**Computed formation energy, mean nearest-neighbour distance and density of selected crystals of space group Pm-3m**

This table gives the formation energy, mean nearest-neighbour distance and density of 12 crystals of space group Pm-3m, as obtained from r2SCAN calculations carried out in VASP 6.6.1. The mean atomic mass is given for reference. It depends only on the formula and was not computed.

| crystal | formation energy (eV/atom) | mean atomic mass (u) | mean nearest-neighbour distance (Å) | density (g/cm³) |
|---|---|---|---|---|
| CaAl6 | 0.429 | 28.85 | 2.731 | 1.469 |
| ScZn3B | 0.206 | 50.38 | 2.264 | 5.722 |
| CaGa6 | 0.140 | 65.49 | 2.596 | 3.719 |
| TaMo3C4 | -0.098 | 64.61 | 2.195 | 10.148 |
| Zn3PbSe4 | -0.422 | 89.90 | 2.786 | 6.906 |
| CuAg3Br4 | -0.446 | 88.35 | 2.848 | 6.350 |
| CaB6 | -0.476 | 14.99 | 1.868 | 2.456 |
| TiGa3N4 | -0.516 | 39.13 | 2.131 | 6.713 |
| Nb3MoN4 | -0.785 | 53.84 | 2.211 | 8.274 |
| Zn3CdO4 | -1.379 | 46.57 | 2.211 | 7.155 |
| Ca4Te3S | -1.974 | 71.90 | 3.123 | 3.920 |
| CaCd3F8 | -2.934 | 44.11 | 2.345 | 5.531 |

In most cases, a higher mean atomic mass goes together with a larger mean nearest-neighbour distance. TaMo3C4 is an exception to this trend: its mean atomic mass is higher than that of CaAl6 (64.61 u against 28.85 u), yet its mean nearest-neighbour distance is smaller (2.195 Å against 2.731 Å). The largest mean nearest-neighbour distance in the table belongs to Ca4Te3S, with 3.123 Å, and the smallest mean nearest-neighbour distance to CaB6, with 1.868 Å.